## Crystals that contain aluminium: minimum direct gap and effective electron mass

The table below gives the minimum direct gap and effective electron mass of 9 crystals that contain aluminium. All values were obtained from PBE calculations carried out in FLEUR MaX-R8.1. All calculations were carried out on structures relaxed beforehand with LDA.

```
crystal             minimum direct gap (eV)  electron mass (mₑ)
ScAlO3 (R32)                          4.620                 1.8
La2AlGaO6 (P4/mmm)                    3.661                 0.6
AlInCu2O4 (C2/m)                      1.296                 0.5
Sc2AlInN4 (P2/m)                      1.514                 0.5
YAlO3 (P3m1)                          3.354                 0.4
Al2AsP (R3m)                          2.228                 0.3
AlInO3 (R32)                          3.082                 0.3
YAlN2 (P-6m2)                         0.547                 0.2
InAlSb2 (P-4m2)                       0.695                 0.1
```

- The effective electron mass and the minimum direct gap broadly increase together across the table.
- This tendency is not without exceptions. AlInCu2O4 has a larger effective electron mass than AlInO3 (0.5 mₑ against 0.3 mₑ), yet its minimum direct gap is smaller (1.296 eV against 3.082 eV).
- ScAlO3 shows the largest effective electron mass (1.8 mₑ) and InAlSb2 the smallest (0.1 mₑ).